Silicon vacancies: calculated density of states near the Fermi level and defect formation energy

The following table gives calculated density of states near the Fermi level and defect formation energy for 9 silicon vacancies. The calculations used PBE and were carried out in SIESTA.

| crystal | crystal structure | defect | DOS within 0.4 eV of the Fermi level (states/eV per atom) | defect formation energy (eV) |
|---|---|---|---|---|
| Si8GeC3 | Cm | Si vacancy (site 4 of 8), cell of 35 atoms | 0.15 | -0.1 |
| TaSiC2 | P3m1 | Si vacancy (site 1 of 2), +1.5% biaxial strain in the (0001) plane, cell of 31 atoms | 0.36 | 5.6 |
| Ni4Si3Ge | Pm | Si vacancy (next to 6 Ni and 2 Si), cell of 31 atoms | 0.33 | 2.0 |
| Si4Ge2SnC3 | Cm | Si vacancy (site 2 of 4), cell of 29 atoms | 0.19 | -0.5 |
| Si3Ge3Sn2C2 | P1 | Si vacancy (site 3 of 3), cell of 29 atoms | 0.12 | -0.7 |
| CoNi3Si8 | Cmmm | Si vacancy (next to 2 Co, 2 Ni and 6 Si), cell of 23 atoms | 0.28 | 1.6 |
| Si2Sn3 | R-3m | Si vacancy (next to 4 Sn), cell of 29 atoms | 0.24 | 0.7 |
| HfTiSi4 | F222 | Si vacancy (next to 3 Hf, 9 Si and 2 Ti), cell of 35 atoms | 0.42 | 2.4 |
| NiPtSi | P3m1 | Si vacancy (next to 3 Ni and 4 Pt), cell of 23 atoms | 0.45 | 2.6 |

The highest density of states near the Fermi level in the table belongs to the Si vacancy in NiPtSi, and the lowest density of states near the Fermi level belongs to the Si vacancy in Si3Ge3Sn2C2. The table shows a positive tendency between density of states near the Fermi level and defect formation energy. A higher density of states near the Fermi level mostly comes with a higher defect formation energy. A counterexample: the Si vacancy in Si4Ge2SnC3 (density of states near the Fermi level 0.19 states/eV per atom, defect formation energy -0.5 eV) and the Si vacancy in Si8GeC3 (density of states near the Fermi level 0.15 states/eV per atom, defect formation energy -0.1 eV). The density of states near the Fermi level of the Si vacancy in Si4Ge2SnC3 is higher, yet its defect formation energy is lower. The 4 crystals that contain germanium have a mean density of states near the Fermi level of 0.20 states/eV per atom. The others average 0.35 states/eV per atom.